Listed here are 12 crystals of space group Immm with their density, formation energy, net spin moment per atom and mean nearest-neighbour distance. The values come from calculations with PBEsol, run in the unnamed plane-wave code.

| crystal | density (g/cm³) | formation energy (eV/atom) | net moment per atom (μB) | mean nearest-neighbour distance (Å) |
|---|---|---|---|---|
| Mn5In6Co | 7.66 | 0.205 | 1.227 | 2.67 |
| Ni2Pt | 14.31 | -0.061 | 0.562 | 2.54 |
| AlIn2Fe3Co6 | 8.82 | -0.062 | 1.259 | 2.45 |
| VCo2 | 8.58 | -0.107 | 0.426 | 2.47 |
| Al2InFe3Co6 | 8.17 | -0.199 | 1.249 | 2.42 |
| BaSrCo6O8 | 5.44 | -1.222 | 0.625 | 1.96 |
| Zr4CrN5 | 7.19 | -1.608 | 0.249 | 2.21 |
| NbVIr2O8 | 8.53 | -1.706 | 0.068 | 1.96 |
| HfVSn2O8 | 7.05 | -2.296 | 0.083 | 1.99 |
| NaCr2AgF8 | 3.93 | -2.323 | 0.500 | 1.97 |
| Ti2NbVO8 | 4.82 | -2.834 | 0.167 | 1.96 |
| Ti3VO8 | 4.39 | -2.920 | 0.083 | 1.92 |

The net spin moment per atom and the formation energy mostly rise together in this table. Compared with Ni2Pt, Al2InFe3Co6 has a larger net spin moment per atom, 1.249 μB against 0.562 μB. Even so, its formation energy of -0.199 eV/atom is lower than that of Ni2Pt, -0.061 eV/atom. Also at odds with the tendency is Ti2NbVO8 relative to NbVIr2O8. Its net spin moment per atom (0.167 μB) is larger than that of NbVIr2O8 (0.068 μB), and still its formation energy (-2.834 eV/atom) is lower than the value for NbVIr2O8 (-1.706 eV/atom). Of the crystals listed, AlIn2Fe3Co6 has the largest net spin moment per atom, 1.259 μB, and NbVIr2O8 the smallest, 0.068 μB.